The following table collects mean nearest-neighbour distance and minimum optical phonon frequency for 11 crystals of two elements. These are calculated values, obtained with PBE+D4 using CP2K 2026.2. The column with the mean atomic mass is not calculated. Its values follow from the formula of each crystal.

```
crystal  structure  mean nearest-neighbour distance (Å)  min. optical phonon at Γ (cm⁻¹)  mean atomic mass (u)
SiO2        P3_221                                 1.62                              131                    20
InSe      P6_3/mmc                                 2.67                               10                    97
SbO2          C2/c                                 2.05                               81                    51
GaTe         P-6m2                                 2.56                              -51                    99
GaSe         P-6m2                                 2.46                               90                    74
CdSe      wurtzite                                 2.66                               26                    96
ZnO       P4_2/mnm                                 1.96                               41                    41
K3Sb         Fm-3m                                 3.68                               61                    60
InTe         P-6m2                                 2.83                               10                   121
CdS       wurtzite                                 2.54                               37                    72
K3Ba         Fm-3m                                 4.51                               59                    64
```

The minimum optical phonon frequency of SiO2, 131 cm⁻¹, is the highest in the table, while that of GaTe, -51 cm⁻¹, is the lowest. If we compare the minimum optical phonon frequency with the mean atomic mass, we see a general tendency for a higher minimum optical phonon frequency to come with a lower mean atomic mass. An exception is GaSe. Its minimum optical phonon frequency (90 cm⁻¹) is higher than that of ZnO (41 cm⁻¹), while its mean atomic mass (74 u) is higher than that of ZnO (41 u). The 3 crystals that contain oxygen have a mean minimum optical phonon frequency of 84 cm⁻¹, while the others average 30 cm⁻¹. The table gives the phonon frequencies of the structure. Negative values here are imaginary frequencies, which indicate that the structure is not stable in this arrangement.